Here we turn to 18 crystals of space group P4/mmm. Their electron–phonon coupling constant, c-axis phonon-limited resistivity at 300 K and Drude plasma energy, as calculated with PBEsol in the unnamed code, are listed in the table that follows. The mean atomic mass in the table is not a result of the calculations but follows directly from the formula.

```
crystal   electron–phonon coupling λ  c-axis phonon-limited resistivity at 300 K (μΩ cm)  Drude plasma energy (eV)  mean atomic mass (u)
AlGaCo2                        0.087                                                   7                     4.056                  53.6
Al3Co2Ru                       0.147                                                   7                     4.310                  50.0
Ru2SiGe                        0.164                                                   6                     5.873                  75.7
TaW2Mo                         0.180                                                   4                     6.997                 161.1
TaMo3                          0.259                                                   4                     7.790                 117.2
Ta2NbMo3                       0.261                                                   5                     7.928                 123.8
Ti2AlRu3                       0.269                                                  10                     4.972                  71.0
NbMo2                          0.271                                                   5                     7.734                  94.9
TaNbW2                         0.281                                                   5                     8.191                 160.4
TiW3                           0.296                                                   7                     7.214                 149.8
TiGaRu2                        0.311                                                  10                     4.988                  79.9
In4AuPd                        0.335                                                   7                     7.409                 127.1
ScZrN2                         0.394                                                  10                     6.681                  41.0
NbPtRu2                        0.441                                                  13                     6.021                 122.5
Y3Zn2Au                        0.558                                                  83                     3.431                  99.1
Ti2CuMo                        0.583                                                  27                     4.725                  63.8
ZrHfCO                         0.834                                                  19                     6.910                  74.4
TaV                            1.232                                                  39                     6.989                 115.9
```

We can see a general tendency here: where the mean atomic mass is higher, the Drude plasma energy is mostly higher as well. Y3Zn2Au is one case that doesn't fit. Its mean atomic mass of 99.1 u is higher than the 41.0 u of ScZrN2. Its Drude plasma energy of 3.431 eV is lower than the 6.681 eV of ScZrN2. We see the same kind of departure in TaW2Mo and TaMo3. Of the two, TaW2Mo has the higher mean atomic mass, with 161.1 u against 117.2 u for TaMo3, and yet the Drude plasma energy of TaW2Mo, 6.997 eV, is lower than that of TaMo3, 7.790 eV. Although the mean atomic mass of Ta2NbMo3, 123.8 u, is close to that of NbPtRu2, 122.5 u, the Drude plasma energy of the two is clearly different: 7.928 eV against 6.021 eV. Of the crystals in the table, TaNbW2 has the highest Drude plasma energy, 8.191 eV, and Y3Zn2Au the lowest, 3.431 eV. Among the crystals, 3 contain aluminium. Their Drude plasma energy averages 4.446 eV, and that of the others averages 6.592 eV.